### The ionisation energy and band gap of single layers

Here are 10 single layers, each with its ionisation energy and band gap. None of these numbers is measured. They come from optB88-vdW calculations that I ran in SIESTA 5.4.2. I used crystal structures that had already been relaxed with r2SCAN+D3(BJ).

\begin{tabular}{lrr}
\hline
crystal & ionisation energy (eV) & band gap (eV) \\
\hline
AsPO4 & 8.715 & 4.5 \\
AlSe & 5.220 & 1.8 \\
WMoS4 & 6.085 & 1.7 \\
PtSn2S6 & 6.412 & 1.5 \\
MoSe2 & 5.639 & 1.5 \\
Nb2SeS3Br4 & 5.758 & 1.5 \\
Bi2Se3 & 5.760 & 1.3 \\
HfSeS & 6.138 & 0.9 \\
BiSbTe2Se & 5.345 & 0.8 \\
ZrHf3Se8 & 5.920 & 0.7 \\
\hline
\end{tabular}

Of all the crystals in the table, AsPO4 has the largest band gap, 4.5 eV. The smallest band gap, 0.7 eV, belongs to ZrHf3Se8. Here the band gap and the ionisation energy appear to go their own ways.